Overview of gap between filled and empty levels, maximum shift of a host atom and outward shift of the neighbours in oxygen vacancies in crystals that contain oxygen

The table lists the gap between filled and empty levels, maximum shift of a host atom and outward shift of the neighbours of 11 oxygen vacancies in crystals that contain oxygen, calculated with PBEsol in the unnamed plane-wave code.

| crystal | crystal structure | defect | gap between filled and empty levels (eV) | max. shift of a host atom (Å) | mean outward shift of neighbours (Å) |
|---|---|---|---|---|---|
| Mg3Zn2O5 | R-3m | O vacancy (next to 6 Mg), cell of 39 atoms | 0.3 | 0.018 | 0.02 |
| SrHfO3 | Pnma | O vacancy (site 1 of 2), cell of 39 atoms | 0.7 | 0.057 | 0.00 |
| HfTi3O8 | Cm | O vacancy (site 4 of 8), cell of 35 atoms | 0.0 | 0.134 | −0.03 |
| YTaSi2O8 | I-4m2 | O vacancy (site 1 of 2), cell of 35 atoms | 1.8 | 0.175 | −0.17 |
| NaV3O8 | P2_1/m | O vacancy (site 1 of 8), cell of 47 atoms | 0.0 | 0.247 | 0.03 |
| CeSO | P3m1 | O vacancy (site 2 of 3), cell of 35 atoms | 0.0 | 0.436 | 0.18 |
| K3TaO8 | I-42m | O vacancy (5-fold site), cell of 23 atoms | 3.2 | 0.609 | −0.61 |
| NaCu7O4 | C2/m | O vacancy (3-fold site), cell of 23 atoms | 0.9 | 0.676 | −0.18 |
| AlIn2Cu3O6 | C2/m | O vacancy (next to 2 Al, 1 Cu and 1 In), cell of 35 atoms | 1.2 | 0.682 | −0.07 |
| In2SiGeO7 | Cm | O vacancy (site 2 of 5), cell of 32 atoms | 2.2 | 0.719 | −0.17 |
| GaCuO2 | Pna2_1 | O vacancy (site 2 of 2), cell of 31 atoms | 0.4 | 0.839 | −0.23 |

In this table, the outward shift of the neighbours tends to fall as the gap between filled and empty levels rises. The O vacancy in AlIn2Cu3O6 has a larger gap between filled and empty levels than the O vacancy in GaCuO2 (1.2 eV against 0.4 eV), yet its outward shift of the neighbours is larger: −0.07 Å against −0.23 Å.